**Table of bulk modulus, shear modulus, mean nearest-neighbour distance and minimum optical phonon frequency for crystals of space group Imm2**

Listed here are 13 crystals of space group Imm2 with their bulk modulus, shear modulus, mean nearest-neighbour distance and minimum optical phonon frequency, all calculated with PBEsol using VASP.

| crystal | bulk modulus (GPa) | shear modulus (GPa) | mean nearest-neighbour distance (Å) | min. optical phonon at Γ (cm⁻¹) |
|---|---|---|---|---|
| CdHg4Se5 | 51.6 | 14.5 | 2.65 | 20 |
| Hg3SeS2 | 56.9 | 15.2 | 2.57 | 22 |
| Zn3CdHgSe5 | 60.4 | 21.6 | 2.49 | 26 |
| MgZn2Cd2Te5 | 43.5 | 16.1 | 2.71 | 26 |
| Al2Ga2InSb5 | 50.5 | 27.5 | 2.68 | 38 |
| Al2Ga2InAs5 | 67.4 | 37.3 | 2.48 | 50 |
| Al3BiAs2 | 60.8 | 32.8 | 2.50 | 53 |
| AlB2Sb3 | 82.1 | 54.2 | 2.34 | 54 |
| Al2Ga2InP5 | 81.7 | 44.8 | 2.38 | 63 |
| Al2GaSbP2 | 72.7 | 39.5 | 2.43 | 67 |
| Si9Sn | 85.8 | 55.0 | 2.37 | 70 |
| Si2N2O | 114.8 | 86.7 | 1.67 | 160 |
| AlB2N3 | 301.9 | 216.7 | 1.61 | 349 |

- Where the minimum optical phonon frequency is higher, the shear modulus is generally higher too.
- The tendency does not hold for Al2GaSbP2 and AlB2Sb3. Here the crystal with the higher minimum optical phonon frequency, Al2GaSbP2 (67 cm⁻¹ against 54 cm⁻¹), has the lower shear modulus (39.5 GPa against 54.2 GPa).
- At 216.7 GPa, the shear modulus of AlB2N3 is the highest in the table. The shear modulus of CdHg4Se5, at 14.5 GPa, is the lowest.
- Replacing one element by the next in its group lowers the shear modulus each time: Al2Ga2InP5 44.8 GPa, Al2Ga2InAs5 37.3 GPa, Al2Ga2InSb5 27.5 GPa.

Calculations of this kind do not show whether all of these crystals can be made, and some of them exist only on paper.